### Calculated mean nearest-neighbour distance and density for crystals of space group F-43m

Here we have 9 crystals of space group F-43m, and for each one the mean nearest-neighbour distance and density were calculated with PBE, using GPAW 26.7.0.

| crystal | mean nearest-neighbour distance (Å) | density (g/cm³) |
|---|---|---|
| SrMgFeH6 | 1.7945 | 3.378 |
| CsRbSiF6 | 2.0519 | 3.425 |
| Al5AuS8 | 2.3634 | 3.703 |
| GaAlAs2 | 2.4874 | 4.303 |
| AlGa6InSb8 | 2.7008 | 5.184 |
| ScTi4Ta | 2.8456 | 6.116 |
| SrYTaZnO6 | 2.1483 | 6.725 |
| YHfNi4 | 2.6298 | 9.502 |
| InAgPdRe | 2.8226 | 12.358 |

There is a tendency here: where the density is higher, the mean nearest-neighbour distance is usually larger too. Compare SrYTaZnO6 with GaAlAs2. The density is higher for SrYTaZnO6 (6.725 g/cm³ against 4.303 g/cm³), but the mean nearest-neighbour distance of SrYTaZnO6 is smaller (2.1483 Å against 2.4874 Å). Of all the crystals here, the density is highest for InAgPdRe (12.358 g/cm³) and lowest for SrMgFeH6 (3.378 g/cm³).